### Crystals of three elements and their calculated Fermi velocities

For this numerical experiment the Fermi velocities of 9 crystals of three elements were calculated with PBE+SOC, using FLEUR, and the results are collected in the following table. The geometries entering the calculations had been obtained earlier by relaxation with PBEsol. Unlike the other columns, the mean atomic mass was not calculated but derived from the formula of each crystal.

| crystal | structure | mean atomic mass (u) | mean Fermi velocity (×10⁵ m/s) |
|---|---|---|---|
| HgPbTe2 | R-3m | 165.75 | 6.612 |
| Li2TiAl | Heusler | 22.18 | 3.368 |
| ZnNi2Ge | Heusler | 63.85 | 6.402 |
| NaLi2Pb | Heusler | 61.02 | 5.929 |
| TaNbC2 | P-3m1 | 74.47 | 4.307 |
| Li2MgPb | Heusler | 61.35 | 8.004 |
| TaWC2 | P-3m1 | 97.20 | 4.294 |
| TaMoC2 | P-3m1 | 75.23 | 3.808 |
| HfNbC2 | R-3m | 73.85 | 6.406 |

- Sorting the crystals by Fermi velocity does not bring their mean atomic mass into any recognizable order.
- If only the 3 crystals that contain lead are considered, the average Fermi velocity is 6.848 ×10⁵ m/s, whereas the other crystals give an average of 4.764 ×10⁵ m/s.
- The calculated Fermi velocity reaches its largest value for Li2MgPb, namely 8.004 ×10⁵ m/s, and its smallest for Li2TiAl, namely 3.368 ×10⁵ m/s.